Each row is one of 13 films with (11-20) faces that contain phosphorus. The columns give mean nearest-neighbour distance and surface energy. Every value was calculated with PET-OMat-S, using UPET.

| crystal | crystal structure | film | mean nearest-neighbour distance (Å) | surface energy (J/m²) |
|---|---|---|---|---|
| K4ZnP2(11-20) | R-3m | 8.4 Å | 2.7864 | 0.28 |
| In2AsP(11-20) | R3m | 6.3 Å | 2.5912 | 0.53 |
| AlIn4P5(11-20) | R3m | 6.2 Å | 2.4950 | 0.64 |
| Al5As4P(11-20) | R3m | 6.0 Å | 2.4270 | 0.77 |
| Al2Ga3As3P2(11-20) | R3m | 6.0 Å | 2.4134 | 0.70 |
| TiP(11-20) | P6_3/mmc | 8.6 Å | 2.3961 | 1.61 |
| Li3AgPCl(11-20) | R3m | 3.5 Å | 2.3668 | 0.40 |
| In2BSb2P(11-20) | P3m1 | 6.3 Å | 2.3570 | 0.26 |
| ZnGeAsP(11-20) | R3m | 4.0 Å | 2.3322 | 0.36 |
| Hf2PN(11-20) | R-3m | 5.1 Å | 2.3148 | 1.62 |
| AlGa4P5(11-20) | R3m | 3.8 Å | 2.3116 | 0.61 |
| CuSi2P3(11-20) | P3m1 | 3.8 Å | 2.1904 | 0.44 |
| InBP2(11-20) | P3m1 | 7.2 Å | 2.1060 | 0.08 |

The mean nearest-neighbour distance spans from 2.1060 Å for InBP2(11-20) to 2.7864 Å for K4ZnP2(11-20). The surface energy and the mean nearest-neighbour distance show no clear relation in this table.